Calculations with PBEsol in the unnamed code yield the density of states near the Fermi level, change in volume per atom and distance to the site's neighbours of 9 point defects in crystals that contain carbon, which the table collects.

```
crystal     crystal structure                      defect  DOS within 0.4 eV of the Fermi level (states/eV per atom)  change in volume (%)  mean distance to neighbours (Å)
HfTa4Nb2C7                R3m                     14.3% P                                                       0.38                 6.265                             2.61
Ti3CN2                   C2/m  As-doped, cell of 36 atoms                                                       0.35                 4.125                             2.34
Zr2CN                  P4/mmm   S-doped, cell of 32 atoms                                                       0.26                 2.774                             2.48
Si2GeSnC2                P3m1  In-doped, cell of 36 atoms                                                       0.17                 1.206                             2.18
HfC                 rock salt                     12.5% F                                                       0.23                 0.826                             2.40
Zr2Mo2SiC3             P6_3mc                      25% Al                                                       0.36                 0.793                             2.89
Ti10Ga6C                P-31m  Ge-doped, cell of 51 atoms                                                       0.91                -0.117                             2.81
Ti3AlC                  Pm-3m  Zn-doped, cell of 40 atoms                                                       0.63                -0.180                             2.92
Zr5Al2C3                 R-3m  Hf-doped, cell of 30 atoms                                                       0.35                -0.286                             2.25
```

On the whole, a higher density of states near the Fermi level goes with a larger distance to the site's neighbours. The tendency does not hold for Hf-doped Zr5Al2C3 and HfC with 12.5% F. Although Hf-doped Zr5Al2C3 has a higher density of states near the Fermi level (0.35 states/eV per atom, compared with 0.23 states/eV per atom), its distance to the site's neighbours is smaller: 2.25 Å against 2.40 Å. With 2.92 Å, Zn-doped Ti3AlC has the largest distance to the site's neighbours of all, while the distance to the site's neighbours of In-doped Si2GeSnC2, 2.18 Å, is the smallest in the table.